## Point defects in crystals that contain vanadium: maximum atomic spin moment, distance to the site's neighbours and maximum gap near the Fermi level

Listed here are 10 point defects in crystals that contain vanadium with their maximum atomic spin moment, distance to the site's neighbours and maximum gap near the Fermi level, as calculated with PBEsol in VASP 6.6.1.

| crystal | crystal structure | defect | max. spin moment of an atom (μB) | mean distance to neighbours (Å) | max. gap near the Fermi level (eV) |
|---|---|---|---|---|---|
| LiV2O5 | Pnma | W-doped, cell of 32 atoms | 1.252 | 1.8193 | 1.9 |
| Sr3V2O8 | R-3m | Ti-doped, cell of 26 atoms | 0.208 | 1.7996 | 3.3 |
| VCu3Se4 | P-43m | Cl-doped, cell of 32 atoms | 0.892 | 2.4245 | 0.6 |
| LiVF3 | R3c | 25% Ti | 2.708 | 2.0906 | 0.6 |
| VOF | R-3m | Ti-doped, cell of 24 atoms | 1.957 | 2.1256 | 0.5 |
| Mg2VBr6 | P-31m | Cd-doped, cell of 27 atoms | 2.577 | 2.7402 | 0.9 |
| LiVPO5 | Pnma | Mg-doped, cell of 32 atoms | 1.229 | 2.0792 | 1.9 |
| TaVO5 | P4/nmm | Ge-doped, cell of 28 atoms | 0.071 | 1.7439 | 2.1 |
| Li2VCuS4 | P-42m | Mo-doped, cell of 32 atoms | 0.521 | 2.2420 | 1.2 |
| MgV2O6 | C2/m | 5.56% N | 0.522 | 1.7325 | 1.3 |

I find the largest distance to the site's neighbours for Cd-doped Mg2VBr6 and the smallest for MgV2O6 with 5.56% N, at 2.7402 Å and 1.7325 Å respectively. Where one crystal has a larger distance to the site's neighbours than another, its maximum gap near the Fermi level is usually smaller.

The maximum gap near the Fermi level of Cd-doped Mg2VBr6 is larger than that of Ti-doped VOF (0.9 eV against 0.5 eV), even though Cd-doped Mg2VBr6 has the larger distance to the site's neighbours (2.7402 Å against 2.1256 Å). Ti-doped Sr3V2O8 and MgV2O6 with 5.56% N depart from the tendency as well. Although Ti-doped Sr3V2O8 has the larger distance to the site's neighbours of the two (1.7996 Å versus 1.7325 Å), its maximum gap near the Fermi level (3.3 eV) is larger than that of MgV2O6 with 5.56% N (1.3 eV). The 6 crystals that contain oxygen have a mean distance to the site's neighbours of 1.8834 Å. The others average 2.3743 Å.